We look at 7 crystals of space group I4/mmm in this table. The degree of spin polarisation near the Fermi level, density of states near the Fermi level and net spin moment per atom were calculated with LDA, using Quantum ESPRESSO. The crystal structures were relaxed beforehand with a different method, PBEsol. The mean atomic mass is not a calculated result. It follows from the formula.

```
crystal  degree of spin polarisation (%)  DOS within 0.2 eV of the Fermi level (states/eV per atom)  net moment per atom (μB)  mean atomic mass (u)
Sr2VO4                              75.3                                                        0.3                      0.11                 41.45
InCo2Ni                             73.2                                                        1.3                      0.75                 72.84
FeCo2Ni                             62.6                                                        1.0                      1.58                 58.10
AlCo2Pt                             57.5                                                        1.1                      0.67                 84.98
Fe2PdPt                             43.8                                                        0.7                      1.61                103.30
Ni3Cu4                              39.7                                                        0.9                      0.11                 61.47
Sr2RhO4                             13.0                                                        0.6                      0.09                 48.88
```

In most cases a larger net spin moment per atom goes with a higher mean atomic mass. Compare FeCo2Ni with AlCo2Pt. The net spin moment per atom is 1.58 μB for FeCo2Ni and 0.67 μB for AlCo2Pt. By the tendency, you would expect the opposite of what we find: the mean atomic mass of FeCo2Ni is lower, 58.10 u against 84.98 u.